## Comparison of crystals that contain sulfur by calculated volume per atom and density

For 12 crystals that contain sulfur, the volume per atom and density were calculated with PBEsol using CP2K 2026.2, and the results are given in the table. No calculation is required for the mean atomic mass, which is determined by the formula.

```
crystal                    volume per atom (Å³)  density (g/cm³)  mean atomic mass (u)
Hg3Te2S (P3m1)                           32.189            7.644                   148
Pb6Te3SeS2 (Pmmm)                        31.129            7.864                   147
HfSnSe2S2 (C2)                           29.138            4.932                    87
Ge3SnTeSe2S (Pmm2)                       24.593            5.522                    82
Cr3Ag2TeSe5S (P31m)                      18.975            6.755                    77
TiSn3Se4S4 (C2/m)                        24.540            4.782                    71
TiPbS3 (cubic perovskite)                21.239            5.492                    70
Ce2ZrS6 (P-3m1)                          21.901            4.750                    63
TiWS4 (Imma)                             17.754            5.611                    60
Cu2SnS3 (Cc)                             20.029            4.726                    57
MgZn2S3 (I-4m2)                          20.390            3.410                    42
MgSiS3 (R-3)                             18.029            2.737                    30
```

- Crystals with a higher mean atomic mass tend to have a higher density as well.
- One deviation is seen for HfSnSe2S2 compared with TiWS4: the mean atomic mass is higher for HfSnSe2S2 (87 u) than for TiWS4 (60 u), whereas the density of HfSnSe2S2 (4.932 g/cm³) is lower than that of TiWS4 (5.611 g/cm³).
- The lower density of HfSnSe2S2 cannot be attributed to lighter atoms, since its atoms are heavier than those of TiWS4. It arises instead from a larger volume per atom, 29.138 Å³ against 17.754 Å³.
- When the table is divided into the 4 crystals that contain tellurium and the others, mean densities of 6.946 g/cm³ and 4.555 g/cm³ are found, respectively.
- The highest density in the table is found for Pb6Te3SeS2 (7.864 g/cm³), and the lowest density for MgSiS3 (2.737 g/cm³).